Using SevenNet-0 in SevenNet 0.13.0, we calculated the volume per atom and density of 13 crystals of three elements, and the results are collected in the table below. Unlike the other columns, the mean atomic mass was not calculated but simply read off the chemical formula.

```
crystal   structure  mean atomic mass (u)  volume per atom (Å³)  density (g/cm³)
Li4TiO4        Cmcm                  15.5                 10.33             2.49
MnSO4          Cmcm                  25.2                 12.69             3.29
SrCu2O3        Pmmn                  43.8                 13.61             5.34
Al2Cd3O6        R3m                  44.3                 12.97             5.67
Li3IrN        Pm-3m                  45.4                 11.55             6.53
LaNbO4        P-4m2                  49.3                 12.58             6.51
GaCuS2       P4/mmm                  49.3                 16.31             5.02
MgHfO3       I4/mcm                  50.2                 12.50             6.66
La2Al8Ni     P4/mmm                  50.2                 20.22             4.12
GaAgO2         R-3m                  52.4                 12.55             6.93
W2Mo5N7       P-6m2                  67.5                 10.30            10.89
LaRh3B2      P6/mmm                  78.2                 13.93             9.33
CaPd2As2     I4/mmm                  80.6                 19.53             6.85
```

No crystal in the table has a volume per atom above that of La2Al8Ni, which comes to 20.22 Å³, and none falls below that of W2Mo5N7, at 10.30 Å³. The volume per atom and the mean atomic mass show no clear relation to each other here. Although MnSO4 and GaAgO2 barely differ in volume per atom (12.69 Å³ and 12.55 Å³), their mean atomic mass is clearly different (25.2 u and 52.4 u). Averaged over the 7 crystals that contain oxygen, the volume per atom is 12.46 Å³. For the others, it is 15.31 Å³.